Distance to the site's neighbours and change in volume per atom for a set of point defects in crystals that contain germanium

The entries in the table are the distance to the site's neighbours and change in volume per atom of 10 point defects in crystals that contain germanium, computed with PET-MAD-S 1.6 in UPET 0.3.1.

```
crystal     crystal structure                      defect  mean distance to neighbours (Å)  change in volume (%)
SiGe11                     Cm   P-doped, cell of 24 atoms                             2.44                  -0.3
SiGe15                     Pm                     6.67% P                             2.44                  -0.2
YAl2Ge2                 P-3m1  Ga-doped, cell of 30 atoms                             2.52                  -0.1
Si3Ge5C4                   Pm                      10% Ga                             2.06                   0.1
Si3Ge5                   P3m1                    3.33% Sb                             2.61                   1.1
Zr5TaGe4                 P4/m  In-doped, cell of 30 atoms                             2.87                   1.6
SiGe                     Pmma  Bi-doped, cell of 32 atoms                             2.66                   2.4
TiTaSi2Ge2                 C2                    12.5% In                             2.83                   3.0
Si3Ge2SnC2                 Pm                     12.5% P                             2.38                   3.4
SiGe2C                    R3m                       25% S                             2.12                   8.9
```

No clear trend links the change in volume per atom to the distance to the site's neighbours among the entries listed. If we separate the 3 crystals that contain carbon from the others, their mean change in volume per atom is 4.1 % against 1.1 %.